Data set: formation energy, elastic constant C13 and lattice parameter a of crystals of space group P3m1

What follows is a table of formation energy, elastic constant C13 and lattice parameter a for 9 crystals of space group P3m1, computed with VASP at the LDA level.

| crystal | formation energy (eV/atom) | C13 (GPa) | a (Å) |
|---|---|---|---|
| YScAlN3 | -1.86 | 108 | 3.1567 |
| YScGaN3 | -1.51 | 111 | 3.2073 |
| LiBS2 | -0.66 | 24 | 3.2873 |
| YScInN3 | -1.44 | 108 | 3.2980 |
| LiBSe2 | -0.32 | 21 | 3.5053 |
| LuYO3 | -4.03 | 117 | 3.5584 |
| MgHgSe2 | -0.70 | 38 | 4.2503 |
| Pb3TeSeS | -0.49 | 44 | 4.3108 |
| Mg2AsI | -0.71 | 11 | 4.3804 |

Among the crystals listed, the highest elastic constant C13 belongs to LuYO3 (117 GPa) and the lowest elastic constant C13 to Mg2AsI (11 GPa). Across the table, crystals with a higher formation energy tend to have a lower elastic constant C13, although the trend is not strict. One departure from this trend is Pb3TeSeS: its formation energy of -0.49 eV/atom is higher than that of Mg2AsI (-0.71 eV/atom), yet its elastic constant C13, 44 GPa, is higher than the 11 GPa of Mg2AsI. The elastic constant C13 follows no single direction through the series YScAlN3 108 GPa, YScGaN3 111 GPa, YScInN3 108 GPa, in which only one element changes, going down its group.

These results do not establish that all of the crystals can be made. Some of them exist only on paper.